# Computed density of states near the Fermi level and formation energy for crystals of space group Imm2 that contain arsenic

For 7 crystals of space group Imm2 that contain arsenic, the density of states near the Fermi level and formation energy were calculated with PBEsol in Quantum ESPRESSO and are given in the table. The mean atomic mass is given by the composition and needs no calculation.

| crystal | mean atomic mass (u) | DOS within 0.2 eV of the Fermi level (states/eV per atom) | formation energy (eV/atom) |
|---|---|---|---|
| In2BAs3 | 78 | 0.032 | 0.03 |
| In2BAsN2 | 57 | 0.025 | -0.13 |
| Ga5As4N | 66 | 0.026 | -0.24 |
| AlIn2AsN2 | 60 | 0.038 | -0.28 |
| La2GaNi2As | 90 | 0.635 | -0.78 |
| TaNbAsP | 95 | 0.162 | -0.87 |
| La2GaPt2As | 135 | 0.485 | -1.13 |

Of all entries, La2GaNi2As has the highest density of states near the Fermi level (0.635 states/eV per atom) and In2BAsN2 the lowest density of states near the Fermi level (0.025 states/eV per atom). The mean atomic mass and the density of states near the Fermi level tend to rise together across the table.

Compared with AlIn2AsN2, In2BAs3 goes against the tendency. Its mean atomic mass is higher (78 u against 60 u), but its density of states near the Fermi level is lower (0.032 states/eV per atom against 0.038 states/eV per atom). The 3 crystals that contain gallium have a mean density of states near the Fermi level of 0.382 states/eV per atom. The others have a mean density of states near the Fermi level of 0.064 states/eV per atom.